Using r2SCAN+D3(BJ)-ATM in the unnamed plane-wave code, we calculated the density, formation energy and band gap of 11 crystals of space group R-3m, and the results are listed below.

```
crystal      density (g/cm³)  formation energy (eV/atom)  band gap (eV)
YAgO2                  5.802                     -2.5014           2.88
Cs4GeSnCl12            3.488                     -1.7921           2.79
Na3AuI4                5.121                     -1.2157           1.86
K4CdP2                 2.224                     -0.4730           1.21
ScAlN2                 4.258                     -1.7929           1.16
Sc3AlN4                4.299                     -2.0074           0.61
CuAg3O2                7.086                     -0.2363           0.34
CsCd4P3                5.416                     -0.2902           0.32
In4C3                  6.993                      0.8396           0.00
Pd4Mo                 11.667                     -0.0288           0.00
Ti4C3O                 5.038                     -1.5433           0.00
```

The formation energy of Cs4GeSnCl12 is -1.7921 eV/atom, almost the same as the -1.7929 eV/atom of ScAlN2. Their band gap values are clearly apart, though, at 2.79 eV and 1.16 eV. In most cases, the crystals with a higher formation energy show a smaller band gap. Exceptions exist. Take Na3AuI4: its formation energy, -1.2157 eV/atom, is higher than that of Sc3AlN4, -2.0074 eV/atom. Yet its band gap, 1.86 eV, is larger than that of Sc3AlN4, 0.61 eV.